The table below lists density, formation energy and volume per atom for 9 crystals of space group Pm-3m, all calculated with PBE in GPAW.

| crystal | density (g/cm³) | formation energy (eV/atom) | volume per atom (Å³) |
|---|---|---|---|
| CdPb3Se4 | 7.7 | -0.5054 | 28.4 |
| CaB6 | 2.4 | -0.4054 | 10.2 |
| Li3TlTe3 | 4.6 | -0.5000 | 31.1 |
| SrB6 | 3.4 | -0.4478 | 10.6 |
| BaB6 | 4.3 | -0.4155 | 11.1 |
| CeHf3O8 | 9.6 | -3.3540 | 11.6 |
| Nb4CN3 | 8.1 | -0.9090 | 10.9 |
| Zr4CN3 | 7.1 | -1.5922 | 12.3 |
| Ca3PbO | 4.9 | -1.5483 | 23.2 |

On the whole, crystals with a higher density have a lower formation energy, though not every pair follows this. Not every pair follows it. For CdPb3Se4 the density is 7.7 g/cm³ and for Ca3PbO it is 4.9 g/cm³, but the formation energy of CdPb3Se4 (-0.5054 eV/atom) is higher than that of Ca3PbO (-1.5483 eV/atom). Same story for Nb4CN3 versus Zr4CN3. The density of Nb4CN3 is higher, 8.1 g/cm³ compared with 7.1 g/cm³, but its formation energy is higher, at -0.9090 eV/atom against -1.5922 eV/atom for Zr4CN3. Of all crystals in the table, CeHf3O8 has the highest density (9.6 g/cm³) and CaB6 the lowest density (2.4 g/cm³). Expect slightly too low densities here, since PBE usually gives volumes slightly larger than measured.